# Crystals of space group I4/mmm: elastic constant C13, elastic constant C11 and elastic constant C33

Calculated elastic constant C13, elastic constant C11 and elastic constant C33 of 12 crystals of space group I4/mmm (PET-OMAD-S, UPET 0.3.1). Unlike the other columns, the mean atomic mass is taken from the formula.

| crystal | C13 (GPa) | C11 (GPa) | C33 (GPa) | mean atomic mass (u) |
|---|---|---|---|---|
| Ta2PtRu | 202 | 306 | 408.6 | 165 |
| Nb3Pt4 | 147 | 269 | 386.8 | 151 |
| La2Sb | 44 | 57 | 88.7 | 133 |
| CuAuSn | 85 | 132 | 162.0 | 126 |
| LaRu2As2 | 73 | 226 | 137.2 | 98 |
| Hf3BC2 | 91 | 387 | 485.8 | 95 |
| TaNi3 | 163 | 326 | 335.6 | 89 |
| ZrTa2Nb2N5 | 116 | 480 | 571.4 | 71 |
| Ba2CaN2 | 41 | 63 | 85.8 | 69 |
| RbO2 | 9 | 36 | 81.7 | 39 |
| Y2Sc2BN5 | 79 | 275 | 405.6 | 35 |
| Na | 8 | 8 | 8.7 | 23 |

- Crystals with a higher elastic constant C11 mostly have a higher elastic constant C33.
- The trend does not hold for TaNi3 and Y2Sc2BN5. TaNi3 has the higher elastic constant C11, 326 GPa against 275 GPa, but its elastic constant C33 is lower, 335.6 GPa against 405.6 GPa.
- For the 3 crystals that contain tantalum, the elastic constant C11 averages 371 GPa. The remaining crystals average 161 GPa.
- ZrTa2Nb2N5 has the highest elastic constant C11 (480 GPa), Na the lowest elastic constant C11 (8 GPa).